Results for point defects in crystals that contain silicon: gap between filled and empty levels and maximum atomic spin moment

We computed gap between filled and empty levels and maximum atomic spin moment with AM05 in SIESTA for 13 point defects in crystals that contain silicon, and the table gives the results. Before these calculations, the crystal structures were relaxed with a different method, PBEsol.

| crystal | crystal structure | defect | gap between filled and empty levels (eV) | max. spin moment of an atom (μB) |
|---|---|---|---|---|
| ZnSiN2 | R-3m | N vacancy, cell of 27 atoms | 0.000 | 0.082 |
| HfSiO4 | F-43m | Si vacancy, cell of 23 atoms | 0.153 | 1.146 |
| SiGe2SnO8 | Cmmm | Ge vacancy, cell of 23 atoms | 0.000 | 0.537 |
| Ge2SiN4 | P2_1/m | Ge vacancy (site 2 of 2), cell of 27 atoms | 0.000 | 0.768 |
| SnSiO4 | Cmmm | N-doped, +0.8% biaxial strain in the (001) plane, cell of 24 atoms | 0.333 | 0.620 |
| Si4GeSnN8 | Pm | Si vacancy (site 1 of 4), cell of 27 atoms | 0.000 | 0.894 |
| SiO2 | C2/c | 4.17% N | 0.529 | 0.703 |
| Si3Ge3N8 | R3 | Al-doped, cell of 28 atoms | 0.000 | 0.096 |
| YNbSi2O8 | I-4 | P-doped, cell of 24 atoms | 0.101 | 0.593 |
| SiGeO4 | Cmmm | 25% N, +2% biaxial strain in the (001) plane | 0.000 | 0.809 |
| Y2SiGeO7 | Cm | Si vacancy, cell of 54 atoms | 0.109 | 1.099 |
| ZrHfSi2O8 | I-4m2 | Bi-doped, cell of 36 atoms | 0.422 | 0.266 |
| Si3N4 | P6_3/m | N interstitial, cell of 29 atoms | 0.429 | 0.429 |

In this table, the maximum atomic spin moment and the gap between filled and empty levels show no clear relation to each other. Averaged over the 6 crystals that contain germanium, the gap between filled and empty levels is 0.018 eV, compared with 0.281 eV for the rest.